Calculated lattice parameter a and density of crystals of space group P-6m2 that contain germanium

The values in the table come from LDA calculations in Quantum ESPRESSO and give the lattice parameter a and density of 6 crystals of space group P-6m2 that contain germanium. The mean atomic mass is given by the formula and is not a calculated result.

```
crystal       a (Å)  density (g/cm³)  mean atomic mass (u)
GeSiC2       3.1356             3.62                    31
SrAlGe       4.2405             4.35                    62
BaAlGe       4.2901             4.91                    79
Ti2SiGe      3.4407             4.96                    49
ZnGeN2       3.2016             5.64                    42
ZrCo6Si2Ge4  4.9081             8.37                    61
```

Where the mean atomic mass is higher, the lattice parameter a is mostly larger too. The tendency does not hold for SrAlGe and ZrCo6Si2Ge4. With 62 u against 61 u, SrAlGe has the higher mean atomic mass, yet its lattice parameter a is smaller: 4.2405 Å against 4.9081 Å. The lattice parameter a is largest for ZrCo6Si2Ge4, at 4.9081 Å, and smallest for GeSiC2, at 3.1356 Å.